## Gap between filled and empty levels and maximum atomic spin moment in molybdenum-doped crystals

This table reports calculated gap between filled and empty levels and maximum atomic spin moment for 8 molybdenum-doped crystals. The calculations used r2SCAN in GPAW 26.7.0.

```
crystal	crystal structure	defect	gap between filled and empty levels (eV)	max. spin moment of an atom (μB)
SnO2	P4_2/mnm	Mo-doped, cell of 24 atoms	0.0	1.62
NbCu3Se4	P-43m	Mo-doped, cell of 32 atoms	0.0	0.70
YNbO4	P2/c	Mo-doped, cell of 24 atoms	0.6	0.80
KVH3	cubic perovskite	Mo-doped, cell of 40 atoms	0.0	2.53
NbAsO5	P4/nmm	Mo-doped, cell of 28 atoms	0.0	0.52
Cu2ZnSnSe4	I-42m	Mo-doped, cell of 40 atoms	0.2	1.59
CdSb2O6	P-31m	Mo-doped, cell of 27 atoms	0.3	0.78
NbAlO4	Cmmm	Mo-doped, +2% biaxial strain in the (001) plane, cell of 24 atoms	0.8	0.70
```

The maximum atomic spin moment shows no systematic dependence on the gap between filled and empty levels among these crystals. Separating the 5 crystals that contain oxygen from the others gives mean gap between filled and empty levels values of 0.3 eV and 0.1 eV, respectively.